Calculated minimum direct gaps: crystals of space group P-6m2

Below are minimum direct gaps for 6 crystals of space group P-6m2. The values were computed with LDA, using ABINIT. Before these calculations, all structures had been relaxed with r2SCAN+D3(BJ). Mean atomic masses are taken from the formulas, not from the calculations.

| crystal | minimum direct gap (eV) | mean atomic mass (u) |
|---|---|---|
| GaInS2 | 0.906 | 62.17 |
| InSe | 0.168 | 96.90 |
| GaSe | 0.727 | 74.35 |
| WMoSe4 | 1.274 | 99.28 |
| B6PN5 | 0.191 | 13.82 |
| AlSe | 1.803 | 52.98 |

Minimum direct gap and mean atomic mass show no clear relation in this table. The series AlSe 1.803 eV, GaSe 0.727 eV, InSe 0.168 eV replaces one element by the next below it in its group. The minimum direct gap falls at each step.